The table below lists the cohesive energies of 9 crystals of two elements, calculated at the AFQMC level with the unnamed code. The crystal structures used in these calculations had previously been relaxed at the HSE06 level. Unlike the other columns, the mean atomic mass was obtained from the formula rather than from the calculations.

| crystal | cohesive energy (eV/atom) | mean atomic mass (u) |
|---|---|---|
| CdS (rock salt) | 2.8 | 72.23 |
| InCl (Cmcm) | 3.0 | 75.13 |
| BP (wurtzite) | 5.3 | 20.89 |
| SrO (NiAs type) | 5.1 | 51.81 |
| Cu3P (ReO3 type) | 3.3 | 55.40 |
| PbS (rock salt) | 3.8 | 119.63 |
| InBr (Cmcm) | 2.8 | 97.36 |
| SiGe (wurtzite) | 4.4 | 50.36 |
| InI (Cmcm) | 2.6 | 120.86 |

A lower cohesive energy is mostly found in crystals whose mean atomic mass is higher. This trend does not hold for every pair, however. Of PbS and CdS, PbS has the higher mean atomic mass (119.63 u against 72.23 u), yet its cohesive energy (3.8 eV/atom) is higher than that of CdS (2.8 eV/atom). In the series InCl 3.0 eV/atom, InBr 2.8 eV/atom, InI 2.6 eV/atom, in which a single element is replaced by the next one down its group, the cohesive energy decreases at each step.